I've put the change in volume per atom and distance to the site's neighbours of 15 indium-doped crystals into the table below. The figures come from MACE-MPA-0 calculations run in MACE 0.3.16.

| crystal | crystal structure | defect | change in volume (%) | mean distance to neighbours (Å) |
|---|---|---|---|---|
| CdSnSb2 | R3m | In-doped, cell of 28 atoms | 0.71 | 2.8509 |
| ZrTiSi2 | Pmc2_1 | In-doped, cell of 32 atoms | 1.91 | 2.7729 |
| CoSi | P2_13 | In-doped, cell of 32 atoms | 3.60 | 2.6622 |
| CaHg | Cmmm | In-doped, +1% biaxial strain in the (110) plane, cell of 32 atoms | 0.17 | 3.3097 |
| ZrGeO4 | I4_1/a | In-doped, cell of 24 atoms | 4.24 | 2.0579 |
| Zr3TiSi4 | Pm | In-doped, cell of 32 atoms | 1.88 | 2.7997 |
| TiSi2O6 | C222 | In-doped, cell of 36 atoms | 1.89 | 2.0303 |
| Li4Mg3Cd | R-3m | In-doped, cell of 32 atoms | −1.06 | 2.9113 |
| MgPb2Te2Se | P3m1 | In-doped, cell of 24 atoms | −0.85 | 3.2004 |
| Ti2SnC | P6_3/mmc | In-doped, +1.6% biaxial strain in the (0001) plane, cell of 32 atoms | 0.26 | 3.0871 |
| ScAuGe | P6_3mc | In-doped, cell of 36 atoms | 1.17 | 2.8527 |
| TaSiC2 | P3m1 | In-doped, cell of 48 atoms | 0.76 | 2.2685 |
| Cs2SnCl6 | Fm-3m | In-doped, cell of 36 atoms | 1.53 | 2.5600 |
| Li3Ga2Ag3 | P-6m2 | In-doped, cell of 24 atoms | 1.98 | 2.9199 |
| AuPdSn8 | C222 | In-doped, cell of 30 atoms | −0.17 | 3.0001 |

The change in volume per atom ranges from −1.06 % for In-doped Li4Mg3Cd up to 4.24 % for In-doped ZrGeO4. There is a general tendency for the distance to the site's neighbours to be smaller where the change in volume per atom is larger. In-doped Li3Ga2Ag3 has a larger change in volume per atom than In-doped TaSiC2 (1.98 % against 0.76 %), but its distance to the site's neighbours, 2.9199 Å, is larger than that of In-doped TaSiC2, 2.2685 Å. With a change in volume per atom of 1.88 %, In-doped Zr3TiSi4 is very close to In-doped TiSi2O6 at 1.89 %. Their distance to the site's neighbours is another matter, at 2.7997 Å and 2.0303 Å respectively. The mean change in volume per atom is 2.68 % for the 3 crystals that contain zirconium and 0.83 % for all the others.